### How crystals that contain potassium compare in elastic constant C13 and Debye temperature

The elastic constant C13 and Debye temperature shown for these 12 crystals that contain potassium are calculated values, obtained with PBEsol in the unnamed plane-wave code.

| crystal | structure | C13 (GPa) | elastic Debye temperature (K) |
|---|---|---|---|
| K2ZnCdP2 | P-6m2 | 10 | 295.3 |
| K4PdPt | R-3m | 11 | 141.1 |
| K2La2Si3O10 | I4/mmm | 75 | 544.8 |
| K4CdP2 | R-3m | 8 | 200.3 |
| K4PbP2 | R-3m | 8 | 166.8 |
| KLiO | I4/mmm | 18 | 295.7 |
| KCrS2 | R-3m | 35 | 413.6 |
| KMg2GaS4 | I-42m | 35 | 296.8 |
| K2Na2I2O | I4/mmm | 12 | 171.5 |
| KGeSb | P6_3mc | 16 | 212.3 |
| K3I2Cl | P-3m1 | 11 | 153.2 |
| KLaZrO4 | P4/nmm | 73 | 381.5 |

At the top stands K2La2Si3O10, whose Debye temperature of 544.8 K is the highest in the table. At the other end lies K4PdPt, at 141.1 K. A higher Debye temperature generally goes with a higher elastic constant C13 here, although individual crystals may not follow it. K2ZnCdP2 and K2Na2I2O do not fit the pattern. The Debye temperature of K2ZnCdP2, 295.3 K, is higher than that of K2Na2I2O, 171.5 K, but its elastic constant C13 is lower: 10 GPa versus 12 GPa. K4CdP2 and K4PdPt likewise do not follow the rule. The Debye temperature of K4CdP2 is 200.3 K and thus higher than that of K4PdPt at 141.1 K, whereas the elastic constant C13 of K4CdP2, 8 GPa, is lower than that of K4PdPt, 11 GPa.